### Mean nearest-neighbour distance, longitudinal speed of sound, transverse speed of sound and density across a set of crystals of space group I-4m2 that contain oxygen

The values in this table were calculated, not taken from elsewhere: mean nearest-neighbour distance, longitudinal speed of sound, transverse speed of sound and density for 8 crystals of space group I-4m2 that contain oxygen, from PET-OMAD-S runs in UPET.

```
crystal,mean nearest-neighbour distance (Å),longitudinal speed of sound (km/s),transverse speed of sound (km/s),density (g/cm³)
ZrHfSi2O8,1.71,7.824,4.22,5.81
ZrGeO4,1.93,7.024,3.28,5.08
Y2AsPO8,1.75,6.858,3.60,4.53
La3Ge2N3O4,2.11,6.825,3.78,7.34
Y2VAsO8,1.81,6.711,3.43,4.54
LuYV2O8,1.80,6.041,3.11,5.24
LaLuV2O8,1.82,5.395,2.81,5.30
Lu2VAsO8,1.81,5.285,2.87,6.44
```

The lowest longitudinal speed of sound belonged to Lu2VAsO8 (5.285 km/s) and the highest longitudinal speed of sound to ZrHfSi2O8 (7.824 km/s). Crystals with a higher longitudinal speed of sound mostly had a higher transverse speed of sound as well. ZrGeO4 and La3Ge2N3O4 did not fit this. The longitudinal speed of sound of ZrGeO4 was higher (7.024 km/s against 6.825 km/s), but its transverse speed of sound was lower, 3.28 km/s against 3.78 km/s.